## Point defects in crystals that contain sulfur: substitution energy and distance to the site's neighbours

The table below contains 7 point defects in crystals that contain sulfur. For each of them it gives the substitution energy and distance to the site's neighbours, which were calculated with PET-OMat-S using UPET.

<table>
<tr><th>crystal</th><th>crystal structure</th><th>defect</th><th>substitution energy (eV)</th><th>mean distance to neighbours (Å)</th></tr>
<tr><td>Hf2TeS3</td><td>Ima2</td><td>Cr-doped, cell of 24 atoms</td><td>2.72</td><td>2.46</td></tr>
<tr><td>CdSO4</td><td>Pmn2_1</td><td>Ga-doped, cell of 24 atoms</td><td>1.16</td><td>2.29</td></tr>
<tr><td>ScCuTeS</td><td>Pmm2</td><td>Zr-doped, cell of 32 atoms</td><td>0.88</td><td>2.44</td></tr>
<tr><td>Mg2ZnCdS4</td><td>R3m</td><td>Br-doped, cell of 32 atoms</td><td>0.78</td><td>2.71</td></tr>
<tr><td>SnS2</td><td>I4_1/amd</td><td>Fe-doped, cell of 24 atoms</td><td>0.42</td><td>2.31</td></tr>
<tr><td>ZnCd5Se2S4</td><td>Cm</td><td>Br-doped, cell of 24 atoms</td><td>0.39</td><td>2.88</td></tr>
<tr><td>Ga2NiS4</td><td>–</td><td>Mn-doped, sheet, cell of 28 atoms</td><td>0.22</td><td>2.34</td></tr>
</table>

The highest substitution energy in the table belongs to Cr-doped Hf2TeS3, at 2.72 eV. The lowest belongs to Mn-doped Ga2NiS4, at 0.22 eV. The distance to the site's neighbours does not follow the substitution energy in any clear way here. The energies listed are for neutral defects. Atoms added or removed are exchanged with the pure elements.